For 15 crystals that contain palladium, the Fermi velocity and net spin moment per atom have been calculated with LDA, using Quantum ESPRESSO. The results are collected in the table below. The structures used here were relaxed beforehand with PBE.

| crystal | mean Fermi velocity (×10⁵ m/s) | net moment per atom (μB) |
|---|---|---|
| Ni2Pd (P-3m1) | 2.4 | 0.55 |
| Mn2CoPd (P4/mmm) | 3.4 | 2.26 |
| Mn2Pd (P-3m1) | 2.4 | 2.38 |
| FePd (R-3m) | 3.6 | 1.61 |
| CoPdPt (I4mm) | 3.6 | 0.88 |
| MnFePdPt (P4mm) | 2.4 | 1.94 |
| Mn2PdPt (P4/mmm) | 5.4 | 2.23 |
| Co2Pd (P-3m1) | 3.7 | 1.26 |
| Ni2PdPt (P2/m) | 2.5 | 0.53 |
| Fe2Pd (P-3m1) | 2.4 | 1.96 |
| FePd3 (Cu3Au type) | 2.8 | 1.07 |
| MnNiPdPt (Pmmm) | 3.0 | 1.17 |
| MnCoPdPt (P4mm) | 2.1 | 1.37 |
| FeCoPd (I4mm) | 2.8 | 1.62 |
| FeCoPd (P3m1) | 2.3 | 1.59 |

Within this set of crystals, the Fermi velocity gives no reliable indication of the net spin moment per atom.